We report the density and mean nearest-neighbour distance of 9 crystals that contain strontium, calculated at the PBE level with Quantum ESPRESSO.

```
crystal      structure  density (g/cm³)  mean nearest-neighbour distance (Å)
SrB6             Pm-3m             3.43                               1.9015
BaSrHf2O6     P4_2/mcm             7.82                               2.2238
BaSrH4          P4/mmm             3.34                               2.6121
Sr2Cl2O           Cmmm             3.54                               2.7202
Sr3Au2             R-3             6.44                               3.2315
SrCa3Pb12        Im-3m             9.02                               3.4946
SrPb3       Cu3Au type             9.12                               3.5737
SrCa            P4/mmm             2.20                               4.0784
K2Ba3Sr2Ca         R3m             2.43                               4.2028
```

Of the crystals considered, SrPb3 has the highest density, at 9.12 g/cm³, whereas SrCa has the lowest, at 2.20 g/cm³. For the crystals listed, knowledge of the density gives little indication of the mean nearest-neighbour distance.

Volumes obtained with PBE tend to exceed experimental values slightly, so the corresponding densities are somewhat underestimated.